**Table of change in volume per atom and distance to the site's neighbours for antimony-doped crystals**

The table lists the change in volume per atom and distance to the site's neighbours of 11 antimony-doped crystals, as calculated with SevenNet-0 in SevenNet 0.13.0.

<table>
<tr><th>crystal</th><th>crystal structure</th><th>defect</th><th>change in volume (%)</th><th>mean distance to neighbours (Å)</th></tr>
<tr><td>Be3CdSeS3</td><td>P3m1</td><td>Sb-doped, cell of 32 atoms</td><td>1.5</td><td>2.33</td></tr>
<tr><td>Si6GeC</td><td>P3m1</td><td>Sb-doped, cell of 32 atoms</td><td>1.1</td><td>2.55</td></tr>
<tr><td>CdS</td><td>wurtzite</td><td>Sb-doped, cell of 36 atoms</td><td>2.0</td><td>2.77</td></tr>
<tr><td>MnAlGe</td><td>P4/nmm</td><td>Sb-doped, cell of 24 atoms</td><td>1.7</td><td>2.75</td></tr>
<tr><td>MnSe</td><td>R-3m</td><td>Sb-doped, cell of 28 atoms</td><td>2.7</td><td>2.86</td></tr>
<tr><td>ZnHgTeSe</td><td>P3m1</td><td>Sb-doped, cell of 36 atoms</td><td>-0.2</td><td>2.71</td></tr>
<tr><td>Si5GeN8</td><td>R-3m</td><td>Sb-doped, cell of 56 atoms</td><td>2.4</td><td>2.02</td></tr>
<tr><td>Na3P</td><td>P6_3/mmc</td><td>Sb-doped, cell of 24 atoms</td><td>3.9</td><td>3.20</td></tr>
<tr><td>Cd2SnO4</td><td>Pbam</td><td>Sb-doped, cell of 28 atoms</td><td>0.4</td><td>2.06</td></tr>
<tr><td>Bi2SeO2</td><td>I4/mmm</td><td>Sb-doped, cell of 25 atoms</td><td>1.7</td><td>3.60</td></tr>
<tr><td>MgO</td><td>rock salt</td><td>Sb-doped, cell of 32 atoms</td><td>6.9</td><td>2.32</td></tr>
</table>

Between change in volume per atom and distance to the site's neighbours, no clear connection can be made out for these crystals. The largest distance to the site's neighbours in the table is found for Sb-doped Bi2SeO2 (3.60 Å), the smallest for Sb-doped Si5GeN8 (2.02 Å).